Electron affinity and ionisation energy of sheets that contain sulfur

A table of 10 sheets that contain sulfur is given below, with the electron affinity and ionisation energy of each. These quantities were computed with SCAN, and GPAW 26.7.0 was used for the calculations. For the relaxation of the crystal structures, which was done before these calculations, PBE+D3(BJ) had been used.

| crystal | form | electron affinity (eV) | ionisation energy (eV) |
|---|---|---|---|
| MoS2 | single layer | 4.3 | 6.177 |
| ZrHfS4 | single layer | 5.3 | 6.713 |
| WSeS | 2 layers | 4.3 | 5.882 |
| WS2 | 2 layers | 4.0 | 5.516 |
| ZrS2 | parallel, S over a deeper S | 5.4 | 6.737 |
| PtS2 | 3 layers | 4.8 | 5.616 |
| TiS2 | turned 180°, S over S | 5.9 | 5.954 |
| Cu2WS4 | 3 layers | 4.3 | 5.924 |
| SiS2 | 2 layers | 3.2 | 6.754 |
| HfTiS4 | single layer | 5.7 | 6.343 |

From these values, no clear connection between electron affinity and ionisation energy can be drawn.